### Calculated defect formation energy, outward shift of the neighbours and maximum shift of a host atom for titanium vacancies in crystals that contain nitrogen

The table below lists defect formation energy, outward shift of the neighbours and maximum shift of a host atom for 10 titanium vacancies in crystals that contain nitrogen. All values were calculated with SevenNet-0 in SevenNet 0.13.0.

```
crystal	crystal structure	defect	defect formation energy (eV)	mean outward shift of neighbours (Å)	max. shift of a host atom (Å)
Ti2BrN2F	–	Ti vacancy (4-fold site), sheet, cell of 23 atoms	8.670	0.141	1.1
Ti4CN3	P4/mmm	Ti vacancy (next to 4 C and 2 N), cell of 31 atoms	5.473	0.030	0.1
Ti2CN	R-3m	Ti vacancy, cell of 27 atoms	5.277	0.072	0.1
Zr3HfTi2N6	P-3m1	Ti vacancy, cell of 47 atoms	3.572	0.118	0.1
Ti2N	P4_2/mnm	Ti vacancy, cell of 23 atoms	3.447	0.116	0.2
ZrTiN2	R-3m	Ti vacancy, cell of 27 atoms	3.441	0.148	0.2
Zr3Ti4N7	C2/m	Ti vacancy (site 2 of 2), cell of 41 atoms	3.391	0.128	0.2
ZrTi3N4	Pm-3m	Ti vacancy, cell of 31 atoms	3.384	0.090	0.1
HfTi2N3	I4/mmm	Ti vacancy, cell of 29 atoms	3.376	0.094	0.1
Ti2Nb2CN3	Cmmm	Ti vacancy, cell of 31 atoms	3.252	0.061	0.1
```

In most cases, a larger outward shift of the neighbours goes with a larger maximum shift of a host atom. The trend fails for the Ti vacancy in Zr3HfTi2N6 and the Ti vacancy in Ti2N. Of the two, the Ti vacancy in Zr3HfTi2N6 has the larger outward shift of the neighbours, at 0.118 Å against 0.116 Å. Yet its maximum shift of a host atom of 0.1 Å is smaller than the 0.2 Å of the Ti vacancy in Ti2N. The outward shift of the neighbours ranges from 0.030 Å for the Ti vacancy in Ti4CN3 to 0.148 Å for the Ti vacancy in ZrTiN2.

All defects are neutral. Energies refer to exchange of atoms with the pure elements.